Crystals of space group Pm: calculated formation energy, density and mean nearest-neighbour distance

For 18 crystals of space group Pm, the formation energy, density and mean nearest-neighbour distance given below were computed with Quantum ESPRESSO 7.5 at the PBEsol level.

```
crystal	formation energy (eV/atom)	density (g/cm³)	mean nearest-neighbour distance (Å)
AlCd2Ru	0.0925	7.89	2.609
AlSb3As3P	-0.0018	5.84	2.618
AlIn7Sb7As	-0.0840	5.53	2.735
NiAg4PdSn2	-0.0941	10.44	2.779
GaIn5Sb3AsP2	-0.0996	5.41	2.607
GaInSbP	-0.1334	5.24	2.503
AlGa3Sb3P	-0.1469	4.98	2.508
Ga2In2As3P	-0.2441	5.28	2.460
TaNbVC2N	-0.4440	9.26	2.068
Ni3PtSiGe3	-0.4525	9.45	2.342
Nb3IrSi4	-0.5161	8.21	2.485
ZrTiPd2Si4	-0.5832	6.34	2.473
Al3P2N	-0.6892	2.65	2.092
HfTi7Si7Ge	-0.8298	5.44	2.489
ZrHf2TiSi4	-0.9035	7.73	2.548
NbIr2WO8	-1.5752	9.88	1.961
HfTiWMoO8	-2.5537	7.75	1.975
K2TaNbO6	-2.6857	5.85	2.108
```

Among the crystals considered, NiAg4PdSn2 has the largest mean nearest-neighbour distance (2.779 Å), while NbIr2WO8 has the smallest (1.961 Å). In general, the formation energy is higher where the mean nearest-neighbour distance is larger, although the relation is not strict. A counterexample is given by ZrHf2TiSi4 and Ga2In2As3P. With a mean nearest-neighbour distance of 2.548 Å, ZrHf2TiSi4 exceeds Ga2In2As3P (2.460 Å) in this respect, but its formation energy, -0.9035 eV/atom, is lower than the -0.2441 eV/atom found for Ga2In2As3P. The mean nearest-neighbour distance of Al3P2N (2.092 Å) is close to that of K2TaNbO6 (2.108 Å), whereas their formation energy values, -0.6892 eV/atom and -2.6857 eV/atom, are distinctly different.

Calculations of this kind do not establish whether all of these crystals can be synthesised, and some of them exist only as hypothetical structures.